This table covers 10 films that contain calcium. It gives their electron affinity, ionisation energy, surface energy and minimum direct gap, calculated with PBE. The program was SIESTA.

| crystal | crystal structure | film | electron affinity (eV) | ionisation energy (eV) | surface energy (J/m²) | minimum direct gap (eV) |
|---|---|---|---|---|---|---|
| Ca2As(100) | I4/mmm | 4.6 Å | 0.75 | 1.21 | 0.58 | 0.553 |
| CaAl2GaAs(11-20) | P3m1 | 4.2 Å | 3.27 | 3.96 | 0.69 | 0.850 |
| SrCa2BiP(110) | P4/mmm | 6.1 Å | 2.78 | 3.40 | 0.45 | 0.972 |
| CaSc2CO2(100) | I4/mmm | 3.9 Å | 0.83 | 1.86 | 0.93 | 1.032 |
| SrCaPBr(110) | P4/mmm | 6.1 Å | 2.02 | 3.15 | 0.34 | 1.135 |
| CaS(110) | rock salt | 10.0 Å | 2.12 | 4.07 | 0.99 | 1.942 |
| SrCaTi2O6(100) | I-42m | 10.9 Å | 3.33 | 5.92 | 0.96 | 2.598 |
| CaH2(010) | Pnma | 3.5 Å | 1.70 | 5.38 | 0.57 | 3.782 |
| CaWO4(001) | I4_1/a | 8.6 Å | 3.43 | 7.32 | 0.51 | 3.892 |
| CaF2(111) | fluorite | 15.6 Å | 0.72 | 7.69 | 0.49 | 7.223 |

- The ionisation energy and the minimum direct gap tend to rise together. A higher ionisation energy usually comes with a larger minimum direct gap.
- Compare CaAl2GaAs(11-20) and CaSc2CO2(100). The ionisation energy of CaAl2GaAs(11-20) is higher: 3.96 eV against 1.86 eV. But its minimum direct gap is smaller: 0.850 eV against 1.032 eV.
- The highest ionisation energy belongs to CaF2(111), at 7.69 eV. The lowest ionisation energy belongs to Ca2As(100), at 1.21 eV.